The volume per atom and density in the following table are calculated values. They were obtained with PBE in VASP for 7 crystals of two elements. The column with the mean atomic mass was not calculated in the simulations but taken from the formula of each crystal.

```
crystal	volume per atom (Å³)	density (g/cm³)	mean atomic mass (u)
BeSn3 (Cu3Au type)	23.49	6.5	91.3
Mg5Co3 (Pm-3m)	18.68	3.3	37.3
MoS (P6_3/mmc)	17.68	6.0	64.0
Li3Ti (Cu3Au type)	17.66	1.6	17.2
ZrO5 (P4/mmm)	13.59	3.5	28.5
ZnC3 (Fd-3m)	9.88	4.3	25.4
GaO3 (Im-3m)	8.97	5.4	29.4
```

The density and the mean atomic mass tend to move together in this table, although not every pair of crystals follows the pattern. ZnC3 and Mg5Co3 go against this tendency. The density is 4.3 g/cm³ for ZnC3 and 3.3 g/cm³ for Mg5Co3, so it is higher for ZnC3, but the mean atomic mass of ZnC3 is lower: 25.4 u compared with 37.3 u.

Mg5Co3 is less dense than ZnC3 although its atoms are heavier. The reason is that they take up more room, 18.68 Å³ per atom against 9.88 Å³, and density is the mean atomic mass divided by the volume per atom. The highest density in the table belongs to BeSn3 and the lowest density to Li3Ti.